## Calculated values of electronic permittivity, band gap and volume per atom for a set of crystals that contain thallium

The table below lists the electronic permittivity, band gap and volume per atom of 12 crystals that contain thallium, all calculated with r2SCAN in the unnamed plane-wave code.

| crystal | electronic relative permittivity | band gap (eV) | volume per atom (Å³) |
|---|---|---|---|
| Tl2SiF6 (Fm-3m) | 2.54 | 5.4 | 16.71 |
| Al2TlAgF8 (I4/mmm) | 2.57 | 3.5 | 13.32 |
| AlTlF4 (P4/mmm) | 2.70 | 4.7 | 13.99 |
| TlCl (rock salt) | 4.05 | 2.7 | 33.33 |
| CsKTl2O2 (P-1) | 4.54 | 1.7 | 26.59 |
| Cs3KTl4O4 (P1) | 4.55 | 1.7 | 27.73 |
| Tl2ICl (P4/mmm) | 4.72 | 2.1 | 39.38 |
| TlPbI3 (Cmcm) | 5.88 | 2.5 | 42.25 |
| InTlPb2I6 (Amm2) | 6.13 | 2.3 | 42.04 |
| InTlTeS4 (I-4) | 7.96 | 1.3 | 27.35 |
| Tl3AsS3 (R3m) | 8.24 | 1.3 | 27.67 |
| Tl2TeS4 (I4/m) | 8.96 | 1.2 | 27.94 |

The highest electronic permittivity in this set belongs to Tl2TeS4 (8.96). The lowest belongs to Tl2SiF6 (2.54). Crystals with a higher electronic permittivity tend to have a smaller band gap, though not in every case. The trend does not hold for TlPbI3 and CsKTl2O2. TlPbI3 has a higher electronic permittivity than CsKTl2O2 (5.88 and 4.54). Its band gap of 2.5 eV is still larger than the 1.7 eV of CsKTl2O2. Tl2SiF6 and Al2TlAgF8 have nearly the same electronic permittivity (2.54 and 2.57), but their band gaps clearly differ: 5.4 eV against 3.5 eV. Of the crystals in the table, 3 contain sulfur. Their mean electronic permittivity is 8.39, while the rest average 4.19.